Density of states near the Fermi level and outward shift of the neighbours of point defects in crystals that contain cobalt

For 14 point defects in crystals that contain cobalt, the density of states near the Fermi level and outward shift of the neighbours were calculated with PBEsol using VASP 6.6.1. The values are given below.

```json
[
  {"crystal": "CaCo2As2", "crystal structure": "I4/mmm", "defect": "Co vacancy, cell of 24 atoms", "DOS within 0.4 eV of the Fermi level (states/eV per atom)": 0.69, "mean outward shift of neighbours (Å)": -0.152},
  {"crystal": "CoPtO2", "crystal structure": "R-3m", "defect": "O vacancy, cell of 27 atoms", "DOS within 0.4 eV of the Fermi level (states/eV per atom)": 0.36, "mean outward shift of neighbours (Å)": -0.094},
  {"crystal": "Fe6CoPt", "crystal structure": "P4/mmm", "defect": "Co vacancy, cell of 31 atoms", "DOS within 0.4 eV of the Fermi level (states/eV per atom)": 0.80, "mean outward shift of neighbours (Å)": -0.065},
  {"crystal": "Ti2NbCo8W", "crystal structure": "Pmm2", "defect": "Ti vacancy (next to 12 Co, 2 Ti and 2 W), cell of 23 atoms", "DOS within 0.4 eV of the Fermi level (states/eV per atom)": 1.45, "mean outward shift of neighbours (Å)": -0.039},
  {"crystal": "Al4CoNiRu2", "crystal structure": "R-3m", "defect": "Al vacancy (8-fold site), cell of 31 atoms", "DOS within 0.4 eV of the Fermi level (states/eV per atom)": 0.42, "mean outward shift of neighbours (Å)": -0.032},
  {"crystal": "Fe3CoB4", "crystal structure": "Amm2", "defect": "B vacancy (site 1 of 3), cell of 23 atoms", "DOS within 0.4 eV of the Fermi level (states/eV per atom)": 0.73, "mean outward shift of neighbours (Å)": -0.022},
  {"crystal": "Fe2Co3Ni3", "crystal structure": "P4mm", "defect": "Co-on-Fe antisite (next to 8 Co and 4 Ni), cell of 32 atoms", "DOS within 0.4 eV of the Fermi level (states/eV per atom)": 0.95, "mean outward shift of neighbours (Å)": -0.013},
  {"crystal": "TiAlCo2", "crystal structure": "P4/mmm", "defect": "Al vacancy, cell of 31 atoms", "DOS within 0.4 eV of the Fermi level (states/eV per atom)": 0.60, "mean outward shift of neighbours (Å)": -0.013},
  {"crystal": "TiNbCo4", "crystal structure": "F-43m", "defect": "Ti-on-Nb antisite, cell of 24 atoms", "DOS within 0.4 eV of the Fermi level (states/eV per atom)": 1.44, "mean outward shift of neighbours (Å)": -0.010},
  {"crystal": "HfCoNiSi2", "crystal structure": "I-4m2", "defect": "Hf vacancy, cell of 24 atoms", "DOS within 0.4 eV of the Fermi level (states/eV per atom)": 0.64, "mean outward shift of neighbours (Å)": -0.002},
  {"crystal": "TiCoSi", "crystal structure": "P-62m", "defect": "Co vacancy, cell of 26 atoms", "DOS within 0.4 eV of the Fermi level (states/eV per atom)": 0.71, "mean outward shift of neighbours (Å)": 0.001},
  {"crystal": "CoCu", "crystal structure": "WC type", "defect": "Cu-on-Co antisite, cell of 36 atoms", "DOS within 0.4 eV of the Fermi level (states/eV per atom)": 1.01, "mean outward shift of neighbours (Å)": 0.014},
  {"crystal": "Al2CoIr", "crystal structure": "P4/mmm", "defect": "Ir-on-Al antisite, cell of 32 atoms", "DOS within 0.4 eV of the Fermi level (states/eV per atom)": 0.46, "mean outward shift of neighbours (Å)": 0.014},
  {"crystal": "CoNi2Si6", "crystal structure": "P-3m1", "defect": "Si vacancy (next to 1 Co and 3 Ni), cell of 35 atoms", "DOS within 0.4 eV of the Fermi level (states/eV per atom)": 0.25, "mean outward shift of neighbours (Å)": 0.054}
]
```

In terms of density of states near the Fermi level, the Ti vacancy in Ti2NbCo8W comes out on top with 1.45 states/eV per atom, and the Si vacancy in CoNi2Si6 at the bottom with 0.25 states/eV per atom. No clear relation between outward shift of the neighbours and density of states near the Fermi level is seen in this table. The mean density of states near the Fermi level is 1.05 states/eV per atom for the 4 crystals that contain titanium and 0.63 states/eV per atom for all others in the table.